For 17 point defects in crystals that contain oxygen, the defect formation energy and maximum shift of a host atom below were calculated with PET-OMat-S in UPET.

```
crystal,crystal structure,defect,defect formation energy (eV),max. shift of a host atom (Å)
Ag5Pb2O6,P-31m,"Pb-on-Ag antisite (3-fold site), cell of 26 atoms",-0.9,0.314
InGaZnO4,R3m,"Ga-on-Zn antisite, cell of 28 atoms",-0.2,0.112
TiO2,Pnma,"H interstitial, cell of 25 atoms",2.3,0.034
LaCuSeO,P4/nmm,"Se vacancy, cell of 31 atoms",2.5,0.937
NaSbO3,Fd-3m,"Sb interstitial, cell of 41 atoms",2.7,2.378
SiGeSn2O8,P2,"Ge-on-Si antisite, cell of 48 atoms",2.8,0.103
Bi4BrCl3O4,Amm2,"Bi interstitial, cell of 25 atoms",2.9,1.520
ZnGeO3,R-3,"Ge interstitial, cell of 41 atoms",5.6,0.617
Mg4SiSnO8,P2/m,"Mg vacancy (5-fold site), cell of 27 atoms",7.2,0.344
BaSnO3,cubic perovskite,"Sn interstitial, cell of 36 atoms",7.9,1.143
Mg3B2O6,Pnnm,"B vacancy, cell of 43 atoms",10.1,0.283
CaSO4,P6_222,"Ca vacancy, cell of 35 atoms",10.6,0.599
BaSi6N8O,Imm2,"Si vacancy (next to 4 N), cell of 31 atoms",11.0,0.426
Li2TaNbO6,R3,"Li-on-Nb antisite, cell of 40 atoms",11.2,0.280
ZrSiO4,I4_1/amd,"Si vacancy, cell of 35 atoms",14.6,0.115
ZrHfSi2O8,I-4m2,"Si vacancy (site 2 of 2), cell of 35 atoms",14.6,0.118
RbAlSiO4,P6_3,"Si vacancy, cell of 41 atoms",15.7,0.458
```

The highest defect formation energy belongs to the Si vacancy in RbAlSiO4, at 15.7 eV, and the lowest defect formation energy to the Pb-on-Ag antisite in Ag5Pb2O6, at -0.9 eV. Across this table, defect formation energy and maximum shift of a host atom vary without a clear connection. For the 6 crystals that contain silicon, the mean defect formation energy is 11.0 eV. For the rest it is 5.0 eV. Defect energies here are for neutral defects, with atoms exchanged with the pure elements.